Minimum direct gap, effective hole mass and volume per atom of crystals that contain nitrogen

Values of minimum direct gap, effective hole mass and volume per atom were computed with PBEsol in CP2K for 20 crystals that contain nitrogen. They are listed below. Not all of these crystals are necessarily possible to make, and this is not shown by calculations of this kind. Some exist only on paper.

| crystal | minimum direct gap (eV) | hole mass (mₑ) | volume per atom (Å³) |
|---|---|---|---|
| AlGa2P2N (I-4m2) | 0.562 | 0.237 | 17.2 |
| ZnSiN2 (R3m) | 0.587 | 0.516 | 10.6 |
| ScAl2GaN4 (P4mm) | 0.678 | 0.303 | 9.5 |
| YSc2InN4 (P2/m) | 0.701 | 0.400 | 12.4 |
| B3P2N (Cmc2_1) | 0.826 | 0.353 | 9.7 |
| Sc2AlGaN4 (P2/m) | 1.064 | 0.582 | 10.1 |
| HfCdN2 (P3m1) | 1.173 | 0.369 | 13.4 |
| Sc3Al2N5 (C2/m) | 1.435 | 0.415 | 10.2 |
| Zr2SN2 (P6_3/mmc) | 1.551 | 0.444 | 14.4 |
| Sc3In2N5 (C2/m) | 1.601 | 0.490 | 11.9 |
| YScGaN3 (P3m1) | 1.728 | 0.614 | 11.7 |
| Hf2SN2 (P6_3/mmc) | 1.917 | 0.420 | 13.8 |
| NbNO5 (P4/nmm) | 2.057 | 1.802 | 11.0 |
| YAlGa2N4 (P-42m) | 2.090 | 1.187 | 12.8 |
| La3GeN3O2 (Fmm2) | 2.093 | 0.986 | 14.7 |
| YAlN2 (P3m1) | 2.357 | 1.924 | 14.3 |
| ScAl3N4 (P3m1) | 3.039 | 1.371 | 11.5 |
| ScAl2GaN4 (Cm) | 3.123 | 1.632 | 11.7 |
| Si3Ge3N8 (Pm) | 3.255 | 1.156 | 11.6 |
| LiPN2 (I-42d) | 4.572 | 1.204 | 9.4 |

There is a tendency for the minimum direct gap to be larger in crystals whose effective hole mass is larger. This does not hold for ZnSiN2 and HfCdN2: ZnSiN2 has the larger effective hole mass of the two, 0.516 mₑ compared with 0.369 mₑ, while its minimum direct gap of 0.587 eV is smaller than the 1.173 eV of HfCdN2.